The table lists the shortest interatomic distance, density, minimum direct gap and volume per atom of 6 crystals that contain chlorine. All values were calculated with r2SCAN+rVV10 in the unnamed plane-wave code.

```
crystal            shortest distance (Å)  density (g/cm³)  minimum direct gap (eV)  volume per atom (Å³)
ScCl3 (R-3)                        2.487              2.5                     4.27                 25.56
CrCl3 (R-3)                        2.345              3.0                     2.50                 22.09
CrCl3 (C2/m)                       2.344              3.0                     2.44                 22.18
NiCl2 (R-3m)                       2.389              3.6                     2.43                 19.67
CoCl2 (CdI2 type)                  2.428              3.5                     1.57                 20.45
CoCl2 (R-3m)                       2.428              3.5                     1.57                 20.52
```

The table shows a tendency. The density mostly falls as the minimum direct gap grows. NiCl2 and CoCl2 (CdI2 type) go against this tendency. The minimum direct gap of NiCl2 is larger, at 2.43 eV against 1.57 eV. Yet its density is higher, at 3.6 g/cm³ against 3.5 g/cm³.